## Table of maximum atomic spin moment and maximum gap near the Fermi level for bismuth-doped crystals

Using VASP with mBEEF, I obtained maximum atomic spin moment and maximum gap near the Fermi level for 6 bismuth-doped crystals. These are listed in the table. The crystal structures were relaxed beforehand with r2SCAN.

\begin{tabular}{lrrrr}
\hline
crystal & crystal structure & defect & max. spin moment of an atom (μB) & max. gap near the Fermi level (eV) \\
\hline
Cu2ZnSnS4 & I-4 & Bi-doped, cell of 40 atoms & 0.08 & 0.642 \\
SiS2 & I-42d & Bi-doped, cell of 48 atoms & 0.14 & 1.957 \\
MgGeP2 & I-42d & Bi-doped, cell of 40 atoms & 0.19 & 0.728 \\
Cu2HgSiTe4 & I-42m & Bi-doped, cell of 40 atoms & 0.20 & 0.458 \\
Mg2Cd3Se5 & I-4m2 & Bi-doped, cell of 50 atoms & 0.27 & 1.238 \\
MgSe & rock salt & Bi-doped, cell of 54 atoms & 0.30 & 1.304 \\
\hline
\end{tabular}

The largest value of maximum atomic spin moment in this set, 0.30 μB, is that of Bi-doped MgSe. The smallest, 0.08 μB, is that of Bi-doped Cu2ZnSnS4. Within this set, the maximum atomic spin moment does not follow the maximum gap near the Fermi level in any recognizable manner. The 3 crystals that contain magnesium have a mean maximum atomic spin moment of 0.25 μB. The others have a mean of 0.14 μB.